Table: densities of states near the Fermi level of crystals of space group Pm-3m

This entry records the densities of states near the Fermi level of 7 crystals of space group Pm-3m. The values came from r2SCAN calculations run in GPAW. Before these runs, the structures had been relaxed using PBEsol. The column for mean atomic mass came from the chemical formula alone, not from any calculation.

```json
[
  {"crystal": "MgAg3C", "mean atomic mass (u)": 72.0, "DOS within 0.2 eV of the Fermi level (states/eV per atom)": 0.153},
  {"crystal": "Hf4C3N", "mean atomic mass (u)": 95.5, "DOS within 0.2 eV of the Fermi level (states/eV per atom)": 0.160},
  {"crystal": "Si", "mean atomic mass (u)": 28.1, "DOS within 0.2 eV of the Fermi level (states/eV per atom)": 0.397},
  {"crystal": "S", "mean atomic mass (u)": 32.1, "DOS within 0.2 eV of the Fermi level (states/eV per atom)": 0.423},
  {"crystal": "Te", "mean atomic mass (u)": 127.6, "DOS within 0.2 eV of the Fermi level (states/eV per atom)": 0.513},
  {"crystal": "AlFe3C", "mean atomic mass (u)": 41.3, "DOS within 0.2 eV of the Fermi level (states/eV per atom)": 0.731},
  {"crystal": "YTi3N", "mean atomic mass (u)": 49.3, "DOS within 0.2 eV of the Fermi level (states/eV per atom)": 1.102}
]
```

The density of states near the Fermi level was highest for YTi3N (1.102 states/eV per atom) and lowest for MgAg3C (0.153 states/eV per atom). In this table, knowing the mean atomic mass of a crystal said little about its density of states near the Fermi level.